### Calculated linear thermal expansion coefficient at 300 K and Debye temperature of crystals with the antifluorite structure

Here we consider 11 crystals with the antifluorite structure and report their linear thermal expansion coefficient at 300 K and Debye temperature, which were calculated at the PBE level with VASP 6.6.1.

| crystal | linear thermal expansion at 300 K (×10⁻⁶/K) | elastic Debye temperature (K) |
|---|---|---|
| Na2O | 27.88 | 484.8 |
| Na2S | 26.34 | 362.6 |
| Li2S | 23.55 | 589.5 |
| Mg2Ge | 16.24 | 438.4 |
| Al2Cu | 12.81 | 479.9 |
| Al2Au | 11.44 | 285.7 |
| Al2Pt | 8.90 | 287.0 |
| Ir2P | 8.53 | 335.4 |
| Be2B | 8.38 | 1236.3 |
| Ru2P | 7.69 | 334.2 |
| Be2C | 6.81 | 1661.6 |

Among these crystals, Na2O has the largest linear thermal expansion coefficient at 300 K, at 27.88 ×10⁻⁶/K, while Be2C has the smallest, at 6.81 ×10⁻⁶/K. Within this table, the Debye temperature and the linear thermal expansion coefficient at 300 K show no clear relation to each other. Consider Na2O and Al2Cu: their Debye temperatures nearly coincide (484.8 K and 479.9 K), whereas the linear thermal expansion coefficient at 300 K is 27.88 ×10⁻⁶/K for the former and 12.81 ×10⁻⁶/K for the latter.